### Table of density and mean nearest-neighbour distance for crystals of space group Cm

The following data cover 8 crystals of space group Cm. Their density and mean nearest-neighbour distance were calculated with PBE+D3(BJ), using VASP. Mean atomic masses are taken from the formulae and do not come from the calculations.

| crystal | density (g/cm³) | mean atomic mass (u) | mean nearest-neighbour distance (Å) |
|---|---|---|---|
| Bi3SbTe3Se3 | 7.45 | 136.8 | 2.9283 |
| Hf2Sn2Se3S5 | 5.86 | 82.6 | 2.5799 |
| Ta2ReMoS8 | 7.07 | 75.0 | 2.4065 |
| TaSbS4 | 5.57 | 71.8 | 2.4806 |
| AlSb2AsP2 | 4.23 | 67.9 | 2.4742 |
| AlGa4InSe3S3 | 4.40 | 62.8 | 2.4031 |
| Zn4S3O | 4.44 | 46.7 | 2.1644 |
| AlB5PN5 | 2.11 | 15.2 | 1.5201 |

The mean nearest-neighbour distance ranges from 1.5201 Å for AlB5PN5 to 2.9283 Å for Bi3SbTe3Se3. There is a general tendency for a larger mean nearest-neighbour distance to be accompanied by a higher mean atomic mass. One departure from the tendency involves TaSbS4 and Ta2ReMoS8. Although TaSbS4 has the larger mean nearest-neighbour distance of the two, at 2.4806 Å against 2.4065 Å, its mean atomic mass of 71.8 u is lower than the 75.0 u of Ta2ReMoS8.